Minimum optical phonon frequency and lattice parameter a: results for crystals of the WC type

Below are 14 crystals of the WC type with their minimum optical phonon frequency and lattice parameter a. We computed them with MACE-MPA-0, using MACE.

| crystal | min. optical phonon at Γ (cm⁻¹) | a (Å) |
|---|---|---|
| CrC | 368 | 2.69 |
| AlAg | 116 | 2.97 |
| TiAl | 156 | 2.87 |
| MnFe | 123 | 2.45 |
| NbN | 525 | 2.96 |
| NiPd | 111 | 2.70 |
| HfV | -31 | 3.03 |
| AgRu | 86 | 2.74 |
| AgPt | 56 | 2.80 |
| WC | 579 | 2.87 |
| TaP | 203 | 3.28 |
| NbP | 236 | 3.29 |
| RuW | 77 | 2.81 |
| MoC | 441 | 2.88 |

Across the table, the lattice parameter a ranges from 2.45 Å for MnFe to 3.29 Å for NbP. We see no clear link between the minimum optical phonon frequency and the lattice parameter a here. Imaginary phonon frequencies appear in the table as negative numbers. Any one of them shows that the structure is not stable as it is.